# Comparing work function and net spin moment per atom across films with (110) faces

The table lists 15 films with (110) faces together with their work function and net spin moment per atom. All values were calculated with PBE in GPAW.

| crystal | crystal structure | film | work function (eV) | net moment per atom (μB) |
|---|---|---|---|---|
| Fe2NiPt(110) | Pmmm | 8.6 Å | 4.944 | 1.700 |
| Fe2CoNi(110) | Pmmm | 6.2 Å | 4.849 | 1.996 |
| MnCrTe2(110) | P4/mmm | 8.6 Å | 4.073 | 2.183 |
| MnNi(110) | P4/mmm | 8.2 Å | 4.566 | 2.185 |
| Co2NiIr(110) | Pmmm | 4.2 Å | 5.091 | 1.217 |
| VNiSi(110) | half-Heusler | 5.8 Å | 4.574 | 0.116 |
| AlCoNi(110) | half-Heusler | 5.8 Å | 4.629 | 0.535 |
| Mn3Si(110) | Fm-3m | 6.0 Å | 4.654 | 1.046 |
| MnFeNi2(110) | Pmmm | 8.3 Å | 4.647 | 1.968 |
| Al2CoRh(110) | P4/mmm | 4.2 Å | 4.678 | 0.236 |
| ZnFeNiSn(110) | P4mm | 8.6 Å | 4.358 | 0.672 |
| Co3Ir2Si5(110) | – | 10 Å, Ir at the surface | 4.527 | 0.172 |
| CoCuAuPt(110) | Pmm2 | 8.9 Å | 5.101 | 0.579 |
| Fe2CoNiB2(110) | Fmm2 | 3.6 Å | 4.410 | 1.007 |
| FeNiPt2(110) | P4/mmm | 7.7 Å | 5.045 | 1.114 |

The work function is largest for CoCuAuPt(110) (5.101 eV) and smallest for MnCrTe2(110) (4.073 eV). Knowing the net spin moment per atom of a crystal here tells us little about its work function. The two are not clearly related. It helps to look at a subset. Among the crystals, 3 contain platinum. Their mean work function is 5.030 eV, against 4.588 eV for the remaining ones.